Below are the band gap and mean nearest-neighbour distance of 11 crystals that contain phosphorus. The values are results of r2SCAN calculations carried out with VASP 6.6.1. The mean atomic mass is not a result of the calculations. It follows directly from the chemical formula.

```
crystal,mean atomic mass (u),band gap (eV),mean nearest-neighbour distance (Å)
B6Sb2P3N (P3m1),34.61,0.0,1.9296
Al2B3P5 (R3m),24.13,0.6,2.0609
TaNb3PN3 (Pm),66.58,0.0,2.2779
NbP4 (P4/mmm),43.36,0.0,2.2879
Ga6As3P2N (P3m1),59.92,0.0,2.2942
Ga8As5P3 (P2),64.08,1.4,2.3966
AlGaIn3P5 (R3m),59.60,1.2,2.4361
Na3AlP2 (Ibam),26.32,1.9,2.6302
Al2In4Sb5P (P3m1),96.08,0.0,2.7014
CsZnP (P-6m2),76.42,1.1,2.8279
La2P (I4/mmm),102.93,0.0,3.1071
```

Crystals with a larger mean nearest-neighbour distance mostly also have a higher mean atomic mass. The trend is broken by Na3AlP2 and TaNb3PN3. With 2.6302 Å, Na3AlP2 has a larger mean nearest-neighbour distance than TaNb3PN3 with 2.2779 Å, but the mean atomic mass of Na3AlP2 (26.32 u) is lower than that of TaNb3PN3 (66.58 u). La2P has the largest mean nearest-neighbour distance (3.1071 Å) and B6Sb2P3N the smallest (1.9296 Å).